Calculations with optB88-vdW in SIESTA provided the band gaps for the 8 crystals that contain sodium in the following table. With PBEsol, the crystal structures had been relaxed prior to the calculations reported here. The column of mean atomic mass derives from the chemical formula rather than from the calculations.

```
crystal    structure  band gap (eV)  mean atomic mass (u)
NaLaAg10      P6/mmm           0.00                   103
NaLaPb2O6     P4/mmm           0.00                    67
NaLaHf2O6     P4/mmm           3.61                    61
NaLaTi2O6     P4/mmm           1.99                    35
NaLaPd10      P6/mmm           0.00                   102
NaLaCu10      P6/mmm           0.00                    66
Na6WSnO8          P2           2.55                    36
NaLa2TaO6     P2_1/c           4.01                    58
```

Averaged over the 5 crystals that contain oxygen, the band gap is 2.43 eV, compared with 0.00 eV for the rest. On the whole, the band gap runs against the mean atomic mass, with a higher mean atomic mass usually accompanied by a smaller band gap. For NaLaHf2O6 and NaLaTi2O6, the tendency is reversed. Although NaLaHf2O6 has the higher mean atomic mass (61 u against 35 u), its band gap of 3.61 eV is larger than that of NaLaTi2O6, 1.99 eV.

Whether every crystal listed here can actually be made is not something these calculations reveal, and some are known only on paper.